For 17 crystals that contain lithium, the mean nearest-neighbour distance and maximum zone-centre phonon frequency without LO shift were calculated with LDA using GPAW, and the results are collected below.

| crystal | mean nearest-neighbour distance (Å) | max. phonon at Γ, no LO shift (cm⁻¹) |
|---|---|---|
| LiAl2Pd (Heusler) | 2.60 | 437.2 |
| LiIn2Pd (Heusler) | 2.79 | 320.1 |
| Li2AlRh (F-43m) | 2.55 | 457.6 |
| LiAl2Rh (Heusler) | 2.57 | 456.2 |
| LiZnP (half-Heusler) | 2.43 | 389.5 |
| Li2CuAs (Heusler) | 2.54 | 403.9 |
| RbLi4La (P6/mmm) | 3.22 | 313.3 |
| Li2AgPd (Heusler) | 2.57 | 439.0 |
| LiAg (I4_1/amd) | 2.73 | 384.7 |
| Li2CuBi (Heusler) | 2.74 | 340.5 |
| Li3N (ReO3 type) | 1.91 | 709.5 |
| Li2InCd (F-43m) | 2.83 | 330.9 |
| LiMgBi (half-Heusler) | 2.89 | 266.7 |
| KLiS (P4/nmm) | 2.69 | 421.9 |
| LiIn3 (Cu3Au type) | 3.11 | 229.6 |
| LiZnSb (half-Heusler) | 2.69 | 302.7 |
| CaLiBi (half-Heusler) | 3.06 | 245.9 |

A larger mean nearest-neighbour distance mostly goes with a lower maximum zone-centre phonon frequency without LO shift, though not in every case. Compared with LiZnP, LiAl2Rh has a larger mean nearest-neighbour distance (2.57 Å versus 2.43 Å) and yet a higher maximum zone-centre phonon frequency without LO shift (456.2 cm⁻¹ versus 389.5 cm⁻¹). Of all entries, RbLi4La has the largest mean nearest-neighbour distance, at 3.22 Å, and Li3N the smallest mean nearest-neighbour distance, at 1.91 Å.